For 12 crystals that contain zirconium, the band gaps were calculated with PBEsol. The calculations were run in CP2K, and the results are collected in the table below. Each crystal structure had first been relaxed using PBE. The mean atomic mass is not a calculated result. It follows directly from the chemical formula.

```
crystal	structure	mean atomic mass (u)	band gap (eV)
ZrWO4	Pc	56.5	0.000
ZrGa3	I4/mmm	75.1	0.000
Zr4CN3	Pm-3m	52.4	0.000
Ba3ZrNbSnO9	Amm2	57.3	0.000
BaZrNi8Sn2	Cmmm	78.0	0.000
PbZrO3	I4/mcm	69.3	2.019
ZrHf2TiO8	C2/m	52.0	2.384
PbZrO3	Amm2	69.3	2.518
SrZr2SnO6	Amm2	48.5	3.328
ZrO2	I4_1/amd	41.1	3.840
ZrHfO4	P-4m2	55.6	4.270
ZrO2	P3_121	41.1	4.651
```

The mean atomic mass hardly separates ZrWO4 (56.5 u) from ZrHfO4 (55.6 u). The band gap does, with 0.000 eV against 4.270 eV. Where the mean atomic mass is higher, the band gap is mostly smaller. The tendency does not hold for PbZrO3 (Amm2) and Zr4CN3. Of the two, PbZrO3 (Amm2) has the higher mean atomic mass, at 69.3 u compared with 52.4 u. Its band gap, however, is larger: 2.518 eV compared with 0.000 eV. Calculations with PBEsol usually give band gaps smaller than measured.